# Crystals of space group Pm: calculated formation energy and volume per atom

We compute the formation energy and volume per atom of 10 crystals of space group Pm with r2SCAN, using the unnamed code, and collect the results in the table below. The mean atomic mass column reflects the composition only and is not a result of the calculations.

```
crystal        formation energy (eV/atom)  mean atomic mass (u)  volume per atom (Å³)
Ge5C3                              0.5460                  49.9                14.301
NiPdPt2Si4                        -0.5924                  83.5                14.236
Ta4Nb3MoC6                        -0.6308                  83.6                12.205
Al2GaInN4                         -0.9297                  36.8                11.795
Si3GeSn2P8                         0.1030                  45.9                22.651
Nb3Ru3Si2GeSn                     -0.2957                  82.9                17.114
Ta2RuCN2                          -0.3513                  83.8                11.468
AlIn                               0.1705                  70.9                21.506
Cd3Ni2Pt2Sn3                      -0.2594                 120.1                18.898
Ga7BN8                            -0.6438                  38.2                10.553
```

A larger volume per atom mostly goes with a higher formation energy in this set. The trend does not hold for Ta4Nb3MoC6 and Ta2RuCN2. Although the volume per atom of Ta4Nb3MoC6 is larger (12.205 Å³ against 11.468 Å³), its formation energy is lower (-0.6308 eV/atom against -0.3513 eV/atom). Another exception involves Ge5C3 and Si3GeSn2P8. Here Si3GeSn2P8 shows the larger volume per atom, 22.651 Å³ against 14.301 Å³, and nevertheless a lower formation energy, 0.1030 eV/atom against 0.5460 eV/atom for Ge5C3. Ge5C3 and NiPdPt2Si4 have nearly the same volume per atom (14.301 Å³ and 14.236 Å³) but clearly different formation energy (0.5460 eV/atom and -0.5924 eV/atom). For the 3 entries that contain nitrogen, the average volume per atom comes to 11.272 Å³, while the remaining entries average 17.273 Å³.